We calculated the band gaps of 8 crystals of space group Imm2 with PBEsol in VASP. The table reports the results. The formula alone fixes the mean atomic mass listed in the table.

```json
[
  {"crystal": "NaH", "band gap (eV)": 3.8, "mean atomic mass (u)": 12.00},
  {"crystal": "BP", "band gap (eV)": 0.7, "mean atomic mass (u)": 20.89},
  {"crystal": "MgS", "band gap (eV)": 3.3, "mean atomic mass (u)": 28.18},
  {"crystal": "AlAs", "band gap (eV)": 1.2, "mean atomic mass (u)": 50.95},
  {"crystal": "ReSb", "band gap (eV)": 0.0, "mean atomic mass (u)": 153.99},
  {"crystal": "TaTe", "band gap (eV)": 0.0, "mean atomic mass (u)": 154.27},
  {"crystal": "HgSb", "band gap (eV)": 0.0, "mean atomic mass (u)": 161.18},
  {"crystal": "Ir", "band gap (eV)": 0.0, "mean atomic mass (u)": 192.22}
]
```

Where the band gap is larger, the mean atomic mass is usually lower. One exception is MgS. Its band gap of 3.3 eV exceeds the 0.7 eV of BP, but its mean atomic mass (28.18 u) is higher than that of BP (20.89 u).